## Volume per atom, effective electron mass and effective hole mass of crystals of space group Pm

The following table contains calculated values of the volume per atom, effective electron mass and effective hole mass for 13 crystals of space group Pm. The calculations were carried out in VASP with PBEsol.

```
crystal        volume per atom (Å³)  electron mass (mₑ)  hole mass (mₑ)
Zr2SiGeO8                     10.67               0.532           1.852
Zn6WTeN8                      12.31               0.321           0.994
Al6AsP5                       20.86               0.307           0.330
MgZnGa2In2O8                  11.70               0.217           1.842
Sc3Ga3In2N8                   13.37               0.216           0.811
Mg3Cd3Te4S2                   30.12               0.149           0.298
Zn3Cd2HgS6                    21.97               0.118           0.272
AlGaIn2N4                     13.14               0.104           0.289
MgCd7Te2Se2S4                 27.57               0.091           0.219
Zn2BeHgTe4                    27.90               0.091           0.196
MgZn7Cd2Te10                  29.68               0.083           0.240
Zn5HgTe6                      28.97               0.061           0.150
AlGa5As6                      22.75               0.038           0.092
```

As a rule, the crystals with the larger volume per atom are those with the smaller effective hole mass. An exception is found in Mg3Cd3Te4S2 and AlGa5As6: Mg3Cd3Te4S2 has the larger volume per atom of the two (30.12 Å³ against 22.75 Å³), yet its effective hole mass is larger than that of AlGa5As6 (0.298 mₑ against 0.092 mₑ).